For 17 crystals of space group P4/mmm I have put together the elastic constants C33 below. None of these numbers are measured. They come from MACE-MPA-0 calculations run in MACE. I should add that the mean atomic mass was not calculated in the runs. You get it from the formula alone.

```
crystal	mean atomic mass (u)	C33 (GPa)
KNaH2	16	39.9
ZnCuTe2	96	95.9
MnZn2Al2Ni3	52	123.4
YCd4SbS2O2	76	123.8
Ge4Te3Se	94	143.9
Ru2Pb2O5	77	149.4
BaSiSO2	46	192.5
Mn6InAuC2	67	235.1
Mn6SiGeC2	45	243.8
SrFe2SnO6	41	245.0
Fe3Co4Ni5	58	263.4
ZrRu2Mo	97	281.2
HfRuPb2O6	79	287.3
CrFe2CoNi8	58	319.2
MnFe3N	47	353.4
Ti4NiIr5	121	366.0
TiTa3O8	60	495.5
```

There is no clear pattern linking the elastic constant C33 to the mean atomic mass in these data. TiTa3O8 has the highest elastic constant C33 in the table, at 495.5 GPa. The lowest elastic constant C33 belongs to KNaH2, at 39.9 GPa.